These are calculated values, not measured ones: volume per atom and density for 7 crystals of space group R-3m, computed with PBE using the unnamed plane-wave code. The calculations do not produce the mean atomic mass. It is taken from the formula.

| crystal | volume per atom (Å³) | mean atomic mass (u) | density (g/cm³) |
|---|---|---|---|
| B4N | 8.046 | 11.4 | 2.363 |
| Be2Rh | 10.719 | 40.3 | 6.245 |
| GaMo | 15.689 | 82.8 | 8.767 |
| W2Se | 17.247 | 148.9 | 14.335 |
| Y3Se2 | 26.648 | 84.9 | 5.292 |
| Sn2Pb3Se5 | 29.183 | 125.4 | 7.135 |
| KTe4 | 32.015 | 109.9 | 5.700 |

Of all entries, KTe4 has the largest volume per atom (32.015 Å³), while the volume per atom of B4N is smallest (8.046 Å³). There is a tendency for the mean atomic mass to be higher where the volume per atom is larger. KTe4 has a larger volume per atom than W2Se (32.015 Å³ vs. 17.247 Å³), yet the mean atomic mass of KTe4 is lower: 109.9 u vs. 148.9 u.